## Films with (100) faces: calculated work function, mean nearest-neighbour distance and surface energy

This table gives the work function, mean nearest-neighbour distance and surface energy for 13 films with (100) faces. The values come from calculations with PBEsol, done in GPAW 26.7.0.

```
crystal         crystal structure    film  work function (eV)  mean nearest-neighbour distance (Å)  surface energy (J/m²)
HfSi(100)                    Pnma  13.7 Å                 2.8                                2.551                   2.70
Pd2SiGe(100)               Pmn2_1   5.2 Å                 4.6                                2.412                   1.40
Sn(100)                  I4_1/amd  11.7 Å                 4.1                                2.971                   0.52
GaNi2As(100)               Pmn2_1   5.1 Å                 4.8                                2.311                   1.57
Ga3SbS4(100)               I4/mmm   8.1 Å                 4.3                                2.564                   0.27
Si2GeC(100)                 P-4m2   8.7 Å                 4.5                                2.053                   0.94
CaCoAgAs2(100)              I-4m2   6.2 Å                 4.1                                2.496                   0.81
HfWTe8(100)                  P422  19.4 Å                 4.9                                2.833                   0.22
TeSe(100)                      C2  11.1 Å                 5.2                                2.700                   0.47
InBi(100)                  P4/nmm   9.8 Å                 4.1                                3.098                   0.49
RuAs2(100)                   Pnnm  10.9 Å                 4.8                                2.394                   2.30
HfTiSi3Ge(100)                 C2   4.3 Å                 4.2                                2.497                   1.68
AlFe2B2(100)                 Cmmm   4.3 Å                 4.8                                1.983                   3.31
```

- As a tendency, the surface energy is lower in crystals whose mean nearest-neighbour distance is larger. This does not hold for every pair.
- HfSi(100) and Si2GeC(100) go against this tendency. The mean nearest-neighbour distance of HfSi(100) is larger, 2.551 Å against 2.053 Å. Yet its surface energy is higher, 2.70 J/m² against 0.94 J/m².
- The surface energy is highest for AlFe2B2(100), with 3.31 J/m². It is lowest for HfWTe8(100), with 0.22 J/m².